### The surface energy, mean nearest-neighbour distance, density of states near the Fermi level and maximum atomic spin moment of films with (100) faces

Here we turn to 7 films with (100) faces. Their surface energy, mean nearest-neighbour distance, density of states near the Fermi level and maximum atomic spin moment, as calculated with LDA in VASP, are listed in the table that follows.

\begin{tabular}{lrrrrrr}
\hline
crystal & crystal structure & film & surface energy (J/m²) & mean nearest-neighbour distance (Å) & DOS within 0.2 eV of the Fermi level (states/eV per atom) & max. spin moment of an atom (μB) \\
\hline
MoSnO4(100) & Cmmm & 13.2 Å & 0.824 & 1.9881 & 0.50 & 1.48 \\
Fe2Ni3(100) & C2/m & 10.6 Å & 3.016 & 2.3798 & 1.13 & 2.76 \\
Co3Pd4(100) & C2/m & 10.5 Å & 2.184 & 2.4891 & 1.23 & 1.90 \\
Cr3Fe2(100) & C2/m & 11.4 Å & 3.577 & 2.2572 & 1.39 & 1.23 \\
CoRh(100) & Pmmn & 5.2 Å & 3.051 & 2.3968 & 1.67 & 1.73 \\
Ni5Pd2(100) & C2/m & 12.5 Å & 2.443 & 2.4110 & 1.78 & 0.74 \\
Ce2SiGe(100) & Pmn2\_1 & 3.9 Å & 1.271 & 2.6819 & 4.01 & 0.89 \\
\hline
\end{tabular}

Of the crystals in the table, Fe2Ni3(100) has the largest maximum atomic spin moment, 2.76 μB, and Ni5Pd2(100) the smallest, 0.74 μB. The table suggests that the maximum atomic spin moment generally runs against the density of states near the Fermi level: crystals whose density of states near the Fermi level is higher mostly have a maximum atomic spin moment that is smaller. Co3Pd4(100) is one case that doesn't fit. Its density of states near the Fermi level of 1.23 states/eV per atom is higher than the 0.50 states/eV per atom of MoSnO4(100). Its maximum atomic spin moment of 1.90 μB is larger than the 1.48 μB of MoSnO4(100).